This table contains 14 crystals of space group P-6m2 with their elastic constant C13, transverse speed of sound and elastic constant C33, calculated with PBEsol in the unnamed code.

```
crystal,C13 (GPa),transverse speed of sound (km/s),C33 (GPa)
CrMo3C2N2,203,5.4,866.0
HfVN2,164,3.8,622.8
Nb2AsP,150,3.9,384.8
ZrAlWC,117,3.5,285.6
Ta3VN4,153,4.4,865.6
BaBi,14,1.4,53.9
Ag2AuPd,108,1.8,243.7
Al3Cd,60,2.3,103.5
TiNb2N3,126,5.2,799.3
SrMgSi,22,2.9,41.0
Ta2AsP,160,3.2,414.4
TiNi6Si4,152,3.5,302.2
TaAlMoC,148,3.7,333.8
ZrTaCu2,93,2.0,233.0
```

Elastic constant C13 ranges from 14 GPa for BaBi to 203 GPa for CrMo3C2N2. A higher elastic constant C13 mostly goes with a higher elastic constant C33. TiNi6Si4 and TiNb2N3 do not follow this tendency. The elastic constant C13 of TiNi6Si4 is higher (152 GPa vs. 126 GPa), yet its elastic constant C33 is lower than that of TiNb2N3 (302.2 GPa vs. 799.3 GPa). Likewise, HfVN2 (elastic constant C13 164 GPa, elastic constant C33 622.8 GPa) and Ta3VN4 (elastic constant C13 153 GPa, elastic constant C33 865.6 GPa) do not follow the tendency: HfVN2 has the higher elastic constant C13, but its elastic constant C33 is lower. The 4 crystals that contain nitrogen have a mean elastic constant C13 of 162 GPa. For the others, the mean is 102 GPa. With elastic constant C13 values of 150 GPa and 153 GPa, Nb2AsP and Ta3VN4 are close in elastic constant C13. Their elastic constant C33 differs clearly: 384.8 GPa against 865.6 GPa.